Band gaps of crystals that contain lead

These are calculated values, not measured ones: band gaps for 19 crystals that contain lead, computed with PBEsol using GPAW. Before these calculations, the structures had been relaxed with LDA. The mean atomic mass is not a calculated result. It follows directly from the chemical formula.

| crystal | structure | band gap (eV) | mean atomic mass (u) |
|---|---|---|---|
| PbClF | half-Heusler | 3.69 | 87.22 |
| SrHf2PbO6 | Amm2 | 3.60 | 74.78 |
| PbClF | P4/nmm | 3.23 | 87.22 |
| HfSn2Pb3O9 | Cmmm | 2.59 | 78.77 |
| ZrTiPb2O6 | R3m | 2.50 | 64.95 |
| SnPbBi2O6 | R3 | 2.03 | 83.99 |
| HfTi2Pb3O9 | Cmmm | 2.00 | 69.32 |
| BaTi2PbO6 | P4/mmm | 1.85 | 53.63 |
| HfTiPb2O6 | P4/mmm | 1.59 | 73.68 |
| MgPbS2 | R3m | 1.09 | 73.91 |
| ZrPbS3 | Pnma | 0.90 | 78.92 |
| K2Pb2Se5 | C2/c | 0.84 | 98.61 |
| NbInPb2O6 | P4/mmm | 0.77 | 71.81 |
| CaPt3PbO8 | R3m | 0.33 | 73.89 |
| Si5Ge2Pb5 | P3m1 | 0.00 | 110.14 |
| Fe4Si3Pb | R3 | 0.00 | 64.35 |
| SiSnPbC | P3m1 | 0.00 | 91.50 |
| HfNbPb2O6 | P4/mmm | 0.00 | 78.18 |
| Pt3PbS4 | Pmmm | 0.00 | 115.09 |

HfSn2Pb3O9 and ZrPbS3 have nearly the same mean atomic mass (78.77 u and 78.92 u), but clearly different band gaps: 2.59 eV and 0.90 eV. Sorting by mean atomic mass does not put the band gap in any recognizable order. Averaged over the 3 entries that contain silicon, the band gap is 0.00 eV. The remaining crystals average 1.69 eV.